## Computed volume per atom and maximum atomic spin moment for crystals that contain iron

The values in the table below are the volume per atom and maximum atomic spin moment of 13 crystals that contain iron, calculated with PBEsol using VASP 6.6.1.

```
crystal	volume per atom (Å³)	max. spin moment of an atom (μB)
MnFeCo (P3m1)	10.04	0.7
Fe3NiB2 (Cmcm)	8.63	1.8
FeN (rock salt)	8.08	2.0
FeCo7 (P-6m2)	10.43	2.4
Fe4Ni (C2/m)	10.96	2.4
MnFeNi2 (Pmm2)	10.63	2.4
BaHfFe2O6 (R32)	11.12	2.7
Fe3Co4Pt (P4/mmm)	11.45	2.7
Fe3Ni2Pt (P3m1)	11.78	2.8
MnFeAs (P-62m)	12.47	3.0
MnFe2Ni2Pt3 (Cmmm)	12.83	3.2
AlFe2SbO6 (R3)	10.51	3.6
NbFeO4 (P2/c)	10.80	4.0
```

The volume per atom follows the maximum atomic spin moment fairly well, in the sense that crystals whose maximum atomic spin moment is larger mostly have a larger volume per atom too. An example that does not follow the pattern is AlFe2SbO6, whose maximum atomic spin moment of 3.6 μB exceeds the 2.7 μB of Fe3Co4Pt, while the volume per atom of AlFe2SbO6 (10.51 Å³) is smaller than that of Fe3Co4Pt (11.45 Å³).

NbFeO4 is likewise out of line when set next to Fe3Ni2Pt. It has the larger maximum atomic spin moment of the two (4.0 μB, against 2.8 μB for Fe3Ni2Pt), while its volume per atom of 10.80 Å³ is smaller than the 11.78 Å³ found for Fe3Ni2Pt. The mean maximum atomic spin moment is 3.4 μB for the 3 crystals that contain oxygen and 2.3 μB for all the others.